# Computed mean nearest-neighbour distance and ionisation energy for films that contain hafnium

The table lists mean nearest-neighbour distance and ionisation energy for 10 films that contain hafnium, all computed with PBEsol in Quantum ESPRESSO.

| crystal | crystal structure | film | mean nearest-neighbour distance (Å) | ionisation energy (eV) |
|---|---|---|---|---|
| Ba2HfO4(001) | I4/mmm | 13.3 Å | 2.2635 | 3.82 |
| HfSiO4(110) | I4_1/amd | 9.3 Å | 1.7175 | 7.92 |
| HfPtGe(110) | half-Heusler | 10.8 Å | 2.5847 | 4.30 |
| HfO2(100) | Pca2_1 | 5.2 Å | 1.9933 | 7.43 |
| HfNbNO3(100) | P2_1 | 5.0 Å | 1.9516 | 6.97 |
| Sr2HfTiO6(100) | I4/m | 5.6 Å | 2.0047 | 5.40 |
| ZrHfO4(100) | P2_1 | 5.0 Å | 1.9975 | 7.36 |
| Hf2AgN3(11-20) | R-3m | 9.8 Å | 2.0421 | 4.39 |
| Hf2Ti2SO7(100) | – | 8 Å, S at the surface | 1.9353 | 7.33 |
| Hf2N2O(001) | C2/c | 9.6 Å | 2.0227 | 2.65 |

Where the mean nearest-neighbour distance is larger, the ionisation energy is mostly lower. An exception: HfPtGe(110) has a larger mean nearest-neighbour distance than Hf2N2O(001) (2.5847 Å, 2.0227 Å), and still its ionisation energy is higher (4.30 eV, 2.65 eV). HfO2(100) is likewise an exception. Compared with Hf2Ti2SO7(100), it has the larger mean nearest-neighbour distance (1.9933 Å against 1.9353 Å), while its ionisation energy (7.43 eV) is higher than that of Hf2Ti2SO7(100) (7.33 eV). Similar mean nearest-neighbour distance does not mean similar ionisation energy: Sr2HfTiO6(100) and Hf2N2O(001) have 2.0047 Å and 2.0227 Å, but 5.40 eV and 2.65 eV.